# Exercise: maximum atomic spin moments for crystals that contain iron

We look at 8 crystals that contain iron. The table gives their maximum atomic spin moments. The values were calculated in VASP with v2-sregTM. The atomic positions and cells had already been relaxed with PBEsol. Note the mean atomic mass column. It is taken from the formula, not from the calculations.

| crystal | structure | mean atomic mass (u) | max. spin moment of an atom (μB) |
|---|---|---|---|
| Fe4Se3S3 | R32 | 55.65 | 0.655 |
| Fe2SiGe | P2_1 | 53.10 | 1.145 |
| Fe3Ge2Pb | P6/mmm | 86.67 | 1.820 |
| Fe2Sb2O7 | C2/m | 42.47 | 3.738 |
| Fe2N2O7 | C2/m | 22.88 | 3.735 |
| AlFe2Sn | Heusler | 64.35 | 0.034 |
| Fe2P2O7 | C2/m | 25.97 | 3.634 |
| Fe2As2O7 | C2/m | 33.96 | 3.642 |

- As a rule, the mean atomic mass is lower in the crystals whose maximum atomic spin moment is larger. The rule is not strict.
- Fe3Ge2Pb has a larger maximum atomic spin moment than Fe4Se3S3 (1.820 μB against 0.655 μB). Yet its mean atomic mass is higher: 86.67 u against 55.65 u.
- Take the 4 crystals that contain oxygen. Their maximum atomic spin moment is 3.687 μB on average. The remaining crystals average 0.913 μB.
- Fe2Sb2O7 has the largest maximum atomic spin moment in the table, 3.738 μB. The smallest maximum atomic spin moment belongs to AlFe2Sn, with 0.034 μB.